### Computed density and lattice parameter a of selected crystals of space group Pm-3m that contain nitrogen

In the table, calculated values of the density and lattice parameter a are given for 8 crystals of space group Pm-3m that contain nitrogen. The calculations were performed with VASP at the RPBE level.

\begin{tabular}{lrr}
\hline
crystal & density (g/cm³) & a (Å) \\
\hline
ScAl3N4 & 4.0 & 4.2436 \\
Al3NiN & 4.2 & 3.9411 \\
HfNb3N4 & 9.4 & 4.4956 \\
Ti4C3N & 4.9 & 4.3389 \\
Co3InN & 8.7 & 3.8816 \\
Nb4C3N & 7.6 & 4.5124 \\
Sc3AlN4 & 4.1 & 4.4676 \\
Sc3HfN4 & 6.5 & 4.5441 \\
\hline
\end{tabular}

Of all entries, Sc3HfN4 has the largest lattice parameter a and Co3InN the smallest, with 4.5441 Å and 3.8816 Å respectively. No clear relation between the lattice parameter a and the density is apparent in this table.